For 13 crystals that contain barium, we calculated the band gaps with rev-vdW-DF2, using Quantum ESPRESSO. The results are collected in the table below. The geometries used throughout were relaxed beforehand with PBEsol, a different method from the one used for the properties. We include the mean atomic mass for reference. It is obtained from the formula, not computed.

\begin{tabular}{lrr}
\hline
crystal & mean atomic mass (u) & band gap (eV) \\
\hline
BaInP (P6\_3/mmc) & 94.4 & 0.000 \\
BaHgP (P6\_3/mmc) & 123.0 & 0.000 \\
BaAgP (P6\_3/mmc) & 92.1 & 0.000 \\
BaAg2GeSe4 (I222) & 92.7 & 0.000 \\
BaTeSe (Fmmm) & 114.6 & 0.416 \\
BaLiAgGeSe4 (I-4) & 80.1 & 0.613 \\
BaSrTi2O6 (P4mm) & 41.7 & 1.878 \\
BaTiO3 (cubic perovskite) & 46.6 & 1.896 \\
BaTiO3 (P6\_3/mmc) & 46.6 & 1.914 \\
BaTiO3 (Amm2) & 46.6 & 2.191 \\
BaTiO3 (R3m) & 46.6 & 2.347 \\
Ba3ZrHf2O9 (P4/mmm) & 66.9 & 3.389 \\
BaClF (P4/nmm) & 63.9 & 5.296 \\
\hline
\end{tabular}

Crystals with a larger band gap mostly show a lower mean atomic mass, although not every pair need follow this. Ba3ZrHf2O9 and BaSrTi2O6 run against this pattern. Ba3ZrHf2O9 has the larger band gap (3.389 eV vs. 1.878 eV), and still its mean atomic mass, 66.9 u, is higher than the 41.7 u found for BaSrTi2O6. The tendency also fails for BaTeSe compared with BaAgP. The band gap of BaTeSe is larger (0.416 eV against 0.000 eV), and yet its mean atomic mass is higher than that of BaAgP (114.6 u against 92.1 u). The mean band gap is 0.000 eV among the 3 entries that contain phosphorus and 1.994 eV among those that do not.